Calculated values of mean nearest-neighbour distance, formation energy and density for 9 crystals that contain ruthenium follow. Method: PBE. Program: VASP. The column of mean atomic mass comes from the chemical formula alone.

| crystal | structure | mean nearest-neighbour distance (Å) | mean atomic mass (u) | formation energy (eV/atom) | density (g/cm³) |
|---|---|---|---|---|---|
| TiAl2Ru3 | P-3m1 | 2.602 | 68 | −0.727 | 8.06 |
| Ru3W2 | R-3m | 2.745 | 134 | 0.160 | 15.00 |
| LiGa2Ru | Heusler | 2.627 | 62 | −0.333 | 7.36 |
| FeRuO3 | R3m | 1.902 | 41 | −0.535 | 5.30 |
| TaRu3 | R-3m | 2.699 | 121 | −0.183 | 13.58 |
| Sr3ZrRuO7 | I4mm | 2.164 | 47 | −2.569 | 5.45 |
| Al2Ru | Fddd | 2.586 | 52 | −0.700 | 6.11 |
| NbRuMo2O10 | P4mm | 1.817 | 39 | −1.909 | 4.68 |
| CaRuTeO2 | P4/mmm | 2.337 | 60 | −0.852 | 5.50 |

The largest mean nearest-neighbour distance belongs to Ru3W2, at 2.745 Å. The smallest mean nearest-neighbour distance belongs to NbRuMo2O10, at 1.817 Å. A higher density mostly goes with a larger mean nearest-neighbour distance in this table. One case against the trend: for TiAl2Ru3 the density is 8.06 g/cm³ and the mean nearest-neighbour distance is 2.602 Å, for LiGa2Ru the density is 7.36 g/cm³ and the mean nearest-neighbour distance is 2.627 Å. The higher density here comes with the smaller mean nearest-neighbour distance.

As a rule PBE gives slightly larger volumes than experiment, hence slightly lower densities.